Computed maximum gap near the Fermi level and maximum atomic spin moment for a set of point defects in crystals that contain oxygen

Listed below are 10 point defects in crystals that contain oxygen with their maximum gap near the Fermi level and maximum atomic spin moment, as obtained from PBE calculations in GPAW with local orbitals. These calculations were performed on structures that had already been relaxed at the PBEsol level.

```
crystal      crystal structure                                                                 defect  max. gap near the Fermi level (eV)  max. spin moment of an atom (μB)
InGaZnO4                   R3m                                             Cd-doped, cell of 28 atoms                                 1.0                              0.14
MgZn2O3                 Cmc2_1                                                                16.7% N                                 1.3                              0.21
TiSiGe2N4O2                 P1                                                                12.5% C                                 1.3                              0.24
SiGe2SnO8                   C2                                             Sb-doped, cell of 24 atoms                                 1.6                              0.18
TiO2                  I4_1/amd  Ti vacancy, +2.4% biaxial strain in the (001) plane, cell of 23 atoms                                 1.9                              0.37
ScGaO3                    C2/m                                                                16.7% N                                 2.0                              0.29
TiSiN2O                     Cc                                                                 25% Cl                                 2.1                              0.39
AlGa3O6                     Cm                                                               16.7% Zn                                 2.6                              0.10
ZrHfSi2O8                  I-4                             Si vacancy (site 2 of 2), cell of 23 atoms                                 3.6                              0.43
BAsO4                      I-4                                             Ge-doped, cell of 30 atoms                                 4.4                              0.10
```

Within this set of crystals, the maximum atomic spin moment cannot be inferred from the maximum gap near the Fermi level, since no clear connection between the two is present. Of all entries, Ge-doped BAsO4 has the largest maximum gap near the Fermi level, at 4.4 eV, and Cd-doped InGaZnO4 the smallest, at 1.0 eV.